### Table of Debye temperature, shear modulus and elastic constant C12 for crystals of space group I-4m2

The Debye temperature, shear modulus and elastic constant C12 of 8 crystals of space group I-4m2 are listed below. They were computed with UPET 0.3.1, using PET-OMat-S.

| crystal | elastic Debye temperature (K) | shear modulus (GPa) | C12 (GPa) |
|---|---|---|---|
| Hf2TiSiO8 | 500 | 76.7 | 88.8 |
| TaSi2BiO8 | 484 | 73.5 | 56.2 |
| Ti4CS | 442 | 45.9 | 78.5 |
| Zn5Se2S3 | 312 | 30.6 | 27.2 |
| Mg5TeS4 | 301 | 17.4 | 27.8 |
| Zn4CdSe3S2 | 270 | 25.8 | 26.8 |
| In5As2N3 | 258 | 27.6 | 50.1 |
| Zn2CdSe2S | 252 | 23.7 | 25.1 |

The elastic constant C12 ranges from 25.1 GPa for Zn2CdSe2S to 88.8 GPa for Hf2TiSiO8. The table shows a link between the two properties. A higher Debye temperature mostly comes with a higher elastic constant C12. Zn5Se2S3 and In5As2N3 go against this tendency. The Debye temperature of Zn5Se2S3 is higher, 312 K against 258 K. Yet its elastic constant C12 is lower, 27.2 GPa against 50.1 GPa. If only the 3 crystals that contain selenium are counted, the mean elastic constant C12 is 26.4 GPa. The other crystals give a mean of 60.3 GPa.

These calculations do not show whether all of these crystals can be made. Some exist only on paper.